**Calculated density of states near the Fermi level and work function of films that contain bismuth**

Calculations with PBE, carried out in GPAW, provided the density of states near the Fermi level and work function of the 7 films that contain bismuth given in the table.

| crystal | crystal structure | film | DOS within 0.2 eV of the Fermi level (states/eV per atom) | work function (eV) |
|---|---|---|---|---|
| NaYBi(100) | I4/mmm | 9.0 Å | 0.847 | 3.12 |
| In2Bi3(11-20) | – | 12 Å, In at the surface | 0.583 | 3.77 |
| LuPtBi(110) | half-Heusler | 11.8 Å | 0.192 | 3.78 |
| NaBi(110) | P4/mmm | 7.3 Å | 0.925 | 3.79 |
| VAlBi(0001) | P3_112 | 4.8 Å | 0.754 | 3.93 |
| InBi(100) | – | 7 Å, Bi at the surface | 0.604 | 3.98 |
| GaBi(100) | P4/nmm | 4.7 Å | 0.286 | 4.08 |

The density of states near the Fermi level does not follow the work function in any clear way for these crystals. With 0.925 states/eV per atom, NaBi(110) has the highest density of states near the Fermi level of all crystals in the table, whereas the density of states near the Fermi level of LuPtBi(110) is lowest, at 0.192 states/eV per atom.